### Computed transverse speed of sound, shear modulus and density for crystals of two elements

The table below gives transverse speed of sound, shear modulus and density for 14 crystals of two elements. All values were obtained from PBE calculations carried out in SIESTA 5.4.2.

| crystal | structure | transverse speed of sound (km/s) | shear modulus (GPa) | density (g/cm³) |
|---|---|---|---|---|
| MnSe | wurtzite | 1.6 | 11 | 4.27 |
| Mg3Hg | Cu3Au type | 2.1 | 23 | 5.42 |
| Mg3As2 | P-3m1 | 2.2 | 16 | 3.37 |
| SrSe | rock salt | 2.5 | 27 | 4.40 |
| NbMo | CsCl type | 2.9 | 80 | 9.28 |
| Hf3N4 | Fd-3m | 3.0 | 95 | 10.47 |
| Si3Sn | P3m1 | 3.6 | 44 | 3.48 |
| Na2O | antifluorite | 3.6 | 30 | 2.31 |
| Ni3Si | Cu3Au type | 3.8 | 112 | 7.87 |
| ZrO2 | fluorite | 4.3 | 110 | 6.06 |
| TcO3 | ReO3 type | 5.1 | 117 | 4.51 |
| MoO3 | ReO3 type | 5.1 | 113 | 4.26 |
| AlN | rock salt | 7.4 | 224 | 4.01 |
| SiC | zinc blende | 7.8 | 190 | 3.13 |

The transverse speed of sound and the shear modulus broadly rise together: a higher transverse speed of sound usually goes with a higher shear modulus. Na2O runs against this trend. Its transverse speed of sound is higher than that of NbMo (3.6 km/s against 2.9 km/s), yet its shear modulus is lower (30 GPa against 80 GPa). Of all entries, SiC shows the highest transverse speed of sound and MnSe the lowest, at 7.8 km/s and 1.6 km/s respectively.